Using SIESTA 5.4.2 and revPBE, the net spin moment per atom and work function were calculated for 10 films with (100) faces. The results are tabulated below. Before these calculations, all structures were relaxed with PBEsol.

| crystal | crystal structure | film | net moment per atom (μB) | work function (eV) |
|---|---|---|---|---|
| NiCu(100) | C2/m | 4.0 Å | 0.123 | 4.86 |
| CrNi3(100) | I4/mmm | 3.5 Å | 0.628 | 4.27 |
| Mg3Fe3H2F10(100) | – | 10 Å, H at the surface | 0.667 | 4.55 |
| SrFe2O3(100) | Cmmm | 7.7 Å | 1.001 | 2.50 |
| MgFeF4(100) | – | 10 Å, F at the surface | 0.667 | 4.99 |
| NbFeO4(100) | Cmmm | 13.0 Å | 0.751 | 5.64 |
| FeCoNi(100) | I4mm | 6.1 Å | 1.744 | 3.76 |
| Mg3Fe3Cl2F10(100) | – | 10 Å, Cl at the surface | 0.666 | 5.75 |
| Fe4Ni(100) | C2/m | 17.2 Å | 2.202 | 3.62 |
| TiNbO4(100) | I-4m2 | 7.8 Å | 0.000 | 3.54 |

- The largest work function in the table belongs to Mg3Fe3Cl2F10(100) (5.75 eV), and the smallest to SrFe2O3(100) (2.50 eV).
- No clear relation between the net spin moment per atom and the work function is apparent in this table.
- Averaged over the 3 crystals that contain fluorine, the work function is 5.10 eV. The remaining crystals average 4.03 eV.